This table collects calculated Fermi velocity, mean nearest-neighbour distance and net spin moment per atom for 10 crystals that contain cadmium. The method throughout is PBE, and the program is GPAW.

| crystal | structure | mean Fermi velocity (×10⁵ m/s) | mean nearest-neighbour distance (Å) | net moment per atom (μB) |
|---|---|---|---|---|
| MnCdO2 | R-3m | 2.374 | 2.274 | 1.240 |
| CrCdTe2 | R3m | 3.330 | 2.744 | 1.000 |
| CdFeCo2 | P4/mmm | 2.581 | 2.522 | 1.347 |
| CdCoO2 | R3m | 1.431 | 2.019 | 0.759 |
| MnCdPI | P3m1 | 3.642 | 2.679 | 0.990 |
| MnCd | CsCl type | 3.841 | 2.845 | 1.855 |
| Mn2ZnCd | P4/mmm | 3.290 | 2.697 | 1.615 |
| MnCdNiAg | P4mm | 4.020 | 2.723 | 1.004 |
| CdNi2Ru | Heusler | 1.724 | 2.622 | 0.599 |
| MnCdTe2 | P-3m1 | 3.737 | 2.948 | 1.220 |

The Fermi velocity ranges from 1.431 ×10⁵ m/s for CdCoO2 to 4.020 ×10⁵ m/s for MnCdNiAg. As a rule, crystals with a higher Fermi velocity also have a larger mean nearest-neighbour distance, though the tendency is not strict. One exception is MnCdNiAg. Its Fermi velocity is higher than that of MnCdTe2 (4.020 ×10⁵ m/s against 3.737 ×10⁵ m/s), yet its mean nearest-neighbour distance is smaller (2.723 Å against 2.948 Å). The 6 crystals that contain manganese have a mean Fermi velocity of 3.484 ×10⁵ m/s. For the others the mean is 2.267 ×10⁵ m/s.